### Results for crystals with the antifluorite structure, band gaps

Here are the calculated band gaps for 8 crystals with the antifluorite structure, obtained with G0W0@LDA in ABINIT. Before these calculations, the structures were relaxed with PBE, a different method. The mean atomic masses are taken from the formulas and were not calculated.

| crystal | band gap (eV) | mean atomic mass (u) |
|---|---|---|
| Li2S | 5.15 | 15.3 |
| Na2O | 3.86 | 20.7 |
| Na2S | 4.16 | 26.0 |
| Li2Te | 3.73 | 47.2 |
| Na2Te | 3.27 | 57.9 |
| Rb2S | 3.51 | 67.7 |
| K2Te | 3.49 | 68.6 |
| Cs2Te | 3.02 | 131.1 |

There is a tendency for the mean atomic mass to be lower in crystals whose band gap is larger. Compare Na2S with Na2O: band gap 4.16 eV against 3.86 eV, mean atomic mass 26.0 u against 20.7 u. The band gap of Na2S is larger, and still its mean atomic mass is higher.